### Elastic constant C13 and lattice parameter a of crystals of space group P4/nmm that contain nickel

We calculated the elastic constant C13 and lattice parameter a of 9 crystals of space group P4/nmm that contain nickel with PBEsol, using the unnamed code, and the results are collected in the table.

| crystal | C13 (GPa) | a (Å) |
|---|---|---|
| NiIrGe | 202.13 | 3.58 |
| NiRuGe | 182.24 | 3.55 |
| Ta2Ni3 | 168.27 | 3.13 |
| NiPtGe | 167.41 | 3.62 |
| NiPd2IrGe2 | 151.80 | 3.72 |
| ThNi2P2 | 133.94 | 4.06 |
| NiAg2Sn | 110.00 | 4.16 |
| ZrNiGe2 | 100.20 | 3.78 |
| LaNiBP | 49.86 | 4.03 |

There is an inverse tendency here: a higher elastic constant C13 usually comes with a smaller lattice parameter a. One exception is NiIrGe compared with Ta2Ni3. Although the elastic constant C13 of NiIrGe is higher, at 202.13 GPa against 168.27 GPa, its lattice parameter a of 3.58 Å is larger than the 3.13 Å of Ta2Ni3. No crystal in the table exceeds NiAg2Sn in lattice parameter a, which reaches 4.16 Å there, and none falls below Ta2Ni3, at 3.13 Å.